# Crystals of two elements: density of states near the Fermi level and mean nearest-neighbour distance

This entry records calculated density of states near the Fermi level and mean nearest-neighbour distance for 11 crystals of two elements. All values were obtained with vdW-DF-cx as implemented in SIESTA.

```
crystal,structure,DOS within 0.2 eV of the Fermi level (states/eV per atom),mean nearest-neighbour distance (Å)
TaN,rock salt,0.4,2.20
CoSi2,fluorite,0.3,2.32
PtGe,wurtzite,0.4,2.48
Cu3Pt,Cu3Au type,0.4,2.60
PtGe,NiAs type,0.5,2.60
CoI2,CdI2 type,1.1,2.67
RhIr,P4/mmm,1.1,2.69
ScPt5,P6/mmm,0.8,2.70
LaPd5,P6/mmm,0.8,2.74
TiAl,NiAs type,1.2,2.85
LaIn3,Cu3Au type,0.5,3.35
```

The largest mean nearest-neighbour distance in the table belongs to LaIn3, at 3.35 Å. The smallest belongs to TaN, at 2.20 Å. In most cases, a crystal with a higher density of states near the Fermi level also has a larger mean nearest-neighbour distance. CoI2 and LaIn3 run against this tendency. CoI2 has the higher density of states near the Fermi level of the two (1.1 states/eV per atom against 0.5 states/eV per atom), yet its mean nearest-neighbour distance is smaller (2.67 Å against 3.35 Å).